Computed densities of states near the Fermi level of selected crystals that contain nitrogen

Here we collect calculated densities of states near the Fermi level for 9 crystals that contain nitrogen. The calculations used LDA and were run in GPAW. We took the structures as relaxed with PBE and did not relax them again. The mean atomic mass is included for reference. It is fixed by the formula, not computed.

```json
[
  {"crystal": "TiMoN2", "structure": "P3m1", "DOS within 0.2 eV of the Fermi level (states/eV per atom)": 0.56, "mean atomic mass (u)": 43.0},
  {"crystal": "ZrMoN2", "structure": "R-3m", "DOS within 0.2 eV of the Fermi level (states/eV per atom)": 0.56, "mean atomic mass (u)": 53.8},
  {"crystal": "TaCrN2", "structure": "P-3m1", "DOS within 0.2 eV of the Fermi level (states/eV per atom)": 0.60, "mean atomic mass (u)": 65.2},
  {"crystal": "ZrTaN2", "structure": "P3m1", "DOS within 0.2 eV of the Fermi level (states/eV per atom)": 0.72, "mean atomic mass (u)": 75.0},
  {"crystal": "TaMoN2", "structure": "P-3m1", "DOS within 0.2 eV of the Fermi level (states/eV per atom)": 0.40, "mean atomic mass (u)": 76.2},
  {"crystal": "ZrHf2CN2", "structure": "P3m1", "DOS within 0.2 eV of the Fermi level (states/eV per atom)": 0.28, "mean atomic mass (u)": 81.4},
  {"crystal": "MgHg2N2", "structure": "P-3m1", "DOS within 0.2 eV of the Fermi level (states/eV per atom)": 0.47, "mean atomic mass (u)": 90.7},
  {"crystal": "HfN", "structure": "NiAs type", "DOS within 0.2 eV of the Fermi level (states/eV per atom)": 0.26, "mean atomic mass (u)": 96.2},
  {"crystal": "TaWN2", "structure": "P-3m1", "DOS within 0.2 eV of the Fermi level (states/eV per atom)": 0.41, "mean atomic mass (u)": 98.2}
]
```

The density of states near the Fermi level ranges from 0.26 states/eV per atom for HfN to 0.72 states/eV per atom for ZrTaN2. Crystals with a higher density of states near the Fermi level mostly have a lower mean atomic mass, though this is a tendency and not a strict rule. ZrTaN2 and TiMoN2 go against this trend. ZrTaN2 has the higher density of states near the Fermi level of the two (0.72 states/eV per atom against 0.56 states/eV per atom), yet its mean atomic mass (75.0 u) is higher than that of TiMoN2 (43.0 u). MgHg2N2 is a further exception. Its density of states near the Fermi level is higher than that of TaMoN2 (0.47 states/eV per atom against 0.40 states/eV per atom), yet its mean atomic mass is higher than that of TaMoN2 (90.7 u against 76.2 u). For TaCrN2 0.60 states/eV per atom, TaMoN2 0.40 states/eV per atom, TaWN2 0.41 states/eV per atom, where one element moves down its group and the rest is unchanged, the density of states near the Fermi level neither increases nor decreases consistently.